# The mean nearest-neighbour distance and degree of spin polarisation near the Fermi level of crystals of space group Pmm2

Calculations with PBEsol in VASP 6.6.1 yield the mean nearest-neighbour distance and degree of spin polarisation near the Fermi level for 17 crystals of space group Pmm2. These values make up the table.

\begin{tabular}{lrr}
\hline
crystal & mean nearest-neighbour distance (Å) & degree of spin polarisation (\%) \\
\hline
Co6NiPd & 2.439 & 69 \\
MnPdS2 & 2.299 & 44 \\
Co3Ni3Cu2 & 2.435 & 68 \\
CdNiPd2 & 2.687 & 41 \\
Co6NiRh & 2.438 & 44 \\
TiAlAg6 & 2.788 & 9 \\
BaFeTeS & 2.630 & 63 \\
Fe2Co3Ni & 2.458 & 62 \\
Co2NiCu & 2.447 & 70 \\
TaFePb2O6 & 2.067 & 47 \\
MnCo2Ni4Pd & 2.467 & 23 \\
CoNi2Cu & 2.427 & 69 \\
Co6RhRu & 2.447 & 10 \\
TaRuPb2O6 & 2.084 & 43 \\
CoCuPdSn & 2.655 & 49 \\
FeCo & 2.406 & 62 \\
Co6NiPt & 2.436 & 63 \\
\hline
\end{tabular}

The degree of spin polarisation near the Fermi level ranges from 9 % for TiAlAg6 to 70 % for Co2NiCu. Sorting the crystals by degree of spin polarisation near the Fermi level leaves their mean nearest-neighbour distances without a recognizable pattern. Averaged over the 4 crystals that contain copper, the degree of spin polarisation near the Fermi level is 64 %. For the remaining crystals the mean is 45 %.